**Single layers, calculated mean nearest-neighbour distance and work function**

The table below holds mean nearest-neighbour distance and work function for 13 single layers. All values were calculated with WC using GPAW 26.7.0.

| crystal | mean nearest-neighbour distance (Å) | work function (eV) |
|---|---|---|
| Bi3Se4 | 2.894 | 4.6 |
| HfSnTe4 | 2.876 | 5.2 |
| ZrSiTe | 2.764 | 4.7 |
| HfSiTe | 2.747 | 4.7 |
| TiWTe4 | 2.727 | 5.0 |
| WMoTe4 | 2.725 | 4.5 |
| VTe2 | 2.669 | 4.6 |
| Ti2Te3S | 2.573 | 5.1 |
| NbWSe4 | 2.541 | 5.4 |
| VWSe4 | 2.491 | 5.4 |
| TaS2 | 2.464 | 6.0 |
| FeSe | 2.288 | 4.4 |
| FeS | 2.158 | 4.9 |

Range of mean nearest-neighbour distance: from 2.158 Å for FeS to 2.894 Å for Bi3Se4. No clear relation between work function and mean nearest-neighbour distance in this table.